For this report, the mean nearest-neighbour distance, surface energy and minimum direct gap of 6 films with (001) faces that contain nitrogen were calculated with r2SCAN using the unnamed code, and the results are collected in the following table.

| crystal | crystal structure | film | mean nearest-neighbour distance (Å) | surface energy (J/m²) | minimum direct gap (eV) |
|---|---|---|---|---|---|
| Sr2NF(001) | Fd-3m | 7.9 Å | 2.547 | 0.5 | 1.08 |
| ScN(001) | rock salt | 20.3 Å | 2.220 | 1.4 | 0.31 |
| YSc2N3(001) | Cmcm | 7.0 Å | 2.210 | 1.2 | 0.76 |
| Ca2VN3(001) | C2/c | 17.2 Å | 1.981 | 1.2 | 1.88 |
| Ca2PN3(001) | Cmce | 5.6 Å | 1.857 | 1.3 | 2.61 |
| GeN2(001) | Pa-3 | 11.7 Å | 1.627 | 1.9 | 2.11 |

- Crystals with a larger minimum direct gap tend to have a smaller mean nearest-neighbour distance, although this is a general tendency and not a strict rule.
- When Sr2NF(001) and ScN(001) are compared, the tendency is reversed: Sr2NF(001) has the larger minimum direct gap, 1.08 eV against 0.31 eV, yet its mean nearest-neighbour distance is larger, 2.547 Å against 2.220 Å.
- The two ends of the range of minimum direct gap are Ca2PN3(001), with the largest minimum direct gap of 2.61 eV, and ScN(001), with the smallest minimum direct gap of 0.31 eV.